Crystals that contain fluorine: minimum direct gap and mean nearest-neighbour distance

For 13 crystals that contain fluorine, the minimum direct gap and mean nearest-neighbour distance were calculated with AM05, using SIESTA 5.4.2, and are collected in the table that follows.

\begin{tabular}{lrr}
\hline
crystal & minimum direct gap (eV) & mean nearest-neighbour distance (Å) \\
\hline
SrF2 (fluorite) & 7.07 & 2.51 \\
LuF3 (ReO3 type) & 6.75 & 2.14 \\
Ca3MgF8 (Cmmm) & 6.68 & 2.26 \\
MgF2 (rutile) & 6.67 & 2.02 \\
CaClF (P4/nmm) & 5.77 & 2.55 \\
CsF (rock salt) & 5.76 & 3.02 \\
RbF (rock salt) & 5.70 & 2.82 \\
PbF2 (Pnma) & 4.52 & 2.47 \\
InF3 (R-3c) & 3.85 & 2.10 \\
InF3 (ReO3 type) & 3.77 & 2.09 \\
CdF2 (fluorite) & 3.52 & 2.35 \\
CsBr2F (P4/mmm) & 1.66 & 2.57 \\
ZrSF2 (P4/mmm) & 1.19 & 2.18 \\
\hline
\end{tabular}

Of the crystals in the table, CsF has the largest mean nearest-neighbour distance, at 3.02 Å, and MgF2 the smallest, at 2.02 Å. For these crystals, knowing the mean nearest-neighbour distance tells us little about the minimum direct gap. A comparison of CaClF and CsBr2F is instructive. Their mean nearest-neighbour distances nearly coincide, at 2.55 Å and 2.57 Å, while their minimum direct gaps are 5.77 eV and 1.66 eV.